Table of mean nearest-neighbour distance, density and lattice parameter c for crystals of space group P6_3/mmc that contain selenium

Listed are 9 crystals of space group P6_3/mmc that contain selenium with their mean nearest-neighbour distance, density and lattice parameter c, as calculated by vdW-DF-cx in SIESTA.

```
crystal  mean nearest-neighbour distance (Å)  density (g/cm³)   c (Å)
GaSe                                   2.475            4.965  15.974
InSe                                   2.678            5.433  16.665
NaNbSe2                                2.709            5.556  14.990
CuSe                                   2.390            5.766  17.388
NbSe2                                  2.616            6.248  12.897
MoSe2                                  2.551            6.832  13.026
TaSe2                                  2.613            8.494  12.862
WSe2                                   2.559            9.219  12.984
PtSe2                                  2.590            9.360  11.289
```

Values of the lattice parameter c range from 11.289 Å for PtSe2 to 17.388 Å for CuSe. A larger lattice parameter c mostly goes with a lower density. An exception is seen for CuSe and GaSe: CuSe has the larger lattice parameter c of the two (17.388 Å against 15.974 Å), yet its density is higher (5.766 g/cm³ against 4.965 g/cm³). Nearly equal values of the lattice parameter c are found for MoSe2 and WSe2 (13.026 Å, 12.984 Å), but the density is clearly different (6.832 g/cm³ against 9.219 g/cm³).